The values in the following table are the densities of states near the Fermi level of 17 crystals of space group Pm. I obtained them from PBEsol calculations carried out in SIESTA. Before these calculations I relaxed the crystal structures with a different method, PBE. Unlike the other columns, the mean atomic mass comes from the formula and not from any calculation.

| crystal | DOS within 0.2 eV of the Fermi level (states/eV per atom) | mean atomic mass (u) |
|---|---|---|
| NiPdPt2Si4 | 0.30 | 83.5 |
| NiPtSiGe | 0.36 | 88.6 |
| HfNb3Si4 | 0.53 | 71.2 |
| Co2Ni2Si3Ge | 0.38 | 49.0 |
| CoCuAu2Pd2 | 0.99 | 121.5 |
| Cu3Ag3Sn2 | 0.28 | 94.0 |
| HfTiNi2Si4 | 0.57 | 57.0 |
| Pt4Si3Ge | 0.24 | 117.2 |
| AlGa3Bi2As2 | 0.09 | 100.5 |
| LaYTi2O6 | 0.32 | 42.0 |
| InCu3Ag2Sn2 | 0.30 | 94.8 |
| NbWMo2 | 0.44 | 117.2 |
| Ti3MoSi3Ge | 0.63 | 49.6 |
| Ni2PdPtSi4 | 0.30 | 66.4 |
| TaNbSe5 | 0.60 | 95.5 |
| In2CuAg3Sn2 | 0.38 | 106.8 |
| Pd4Si3Ge | 0.26 | 72.8 |

The density of states near the Fermi level does not follow the mean atomic mass in any clear way here. The density of states near the Fermi level ranges from 0.09 states/eV per atom for AlGa3Bi2As2 to 0.99 states/eV per atom for CoCuAu2Pd2.